Results for crystals with the wurtzite structure: elastic constant C44, elastic constant C11 and lattice parameter c

Listed below are 6 crystals with the wurtzite structure together with their elastic constant C44, elastic constant C11 and lattice parameter c, as obtained from calculations with PW91 in SIESTA. No calculation is involved in the mean atomic mass, which is fixed by the chemical formula.

```
crystal  mean atomic mass (u)  C44 (GPa)  C11 (GPa)  c (Å)
BP                       20.9     129.06      389.6  5.345
AlP                      29.0      37.20      146.1  6.414
InP                      72.9      26.21      105.1  6.930
GaP                      50.3      42.14      143.3  6.436
ZnSe                     72.2      23.98       98.4  6.586
ZnO                      40.7      56.79      187.2  5.264
```

Of all crystals listed, BP shows the highest elastic constant C11 (389.6 GPa). At the other end of the range stands ZnSe, with 98.4 GPa. Crystals with a higher elastic constant C44 tend to have a higher elastic constant C11 as well, although the relation is not strict. The trend does not hold for all pairs. The elastic constant C44 of GaP is higher than that of AlP (42.14 GPa against 37.20 GPa), but its elastic constant C11 is lower (143.3 GPa against 146.1 GPa). The series BP 389.6 GPa, AlP 146.1 GPa, GaP 143.3 GPa, InP 105.1 GPa replaces one element by successive members further down the same group. The elastic constant C11 decreases with every step.